The table below lists the elastic constant C13, Debye temperature and elastic constant C33 of 11 crystals of three elements, all calculated with PBE+D3 in SIESTA.

| crystal | structure | C13 (GPa) | elastic Debye temperature (K) | C33 (GPa) |
|---|---|---|---|---|
| Cd2HgTe3 | P3m1 | 26.39 | 132.5 | 56.45 |
| LiInTe2 | I-42d | 27.48 | 173.6 | 45.55 |
| CdHgS2 | P-4m2 | 64.03 | 173.7 | 74.65 |
| AlIn2Sb3 | I-4m2 | 34.40 | 218.8 | 64.99 |
| Zn3CdSe4 | P3m1 | 42.43 | 225.2 | 112.58 |
| Ga2CdS4 | I-4 | 35.60 | 275.4 | 55.65 |
| Mg2SeS | R3m | 35.99 | 291.1 | 86.08 |
| Li4AsH | I4_1/a | 20.07 | 349.6 | 77.96 |
| CdSnO3 | R32 | 88.75 | 377.1 | 189.77 |
| LiBiO3 | R-3c | 66.73 | 396.4 | 135.34 |
| AlIn2N3 | I-4m2 | 119.71 | 449.2 | 186.75 |

- In most cases, a higher Debye temperature goes together with a higher elastic constant C33.
- Compared with CdHgS2, Ga2CdS4 has a higher Debye temperature (275.4 K vs. 173.7 K) and still a lower elastic constant C33 (55.65 GPa vs. 74.65 GPa), contrary to the trend.
- Among these crystals, AlIn2N3 has the highest Debye temperature, 449.2 K, and Cd2HgTe3 the lowest Debye temperature, 132.5 K.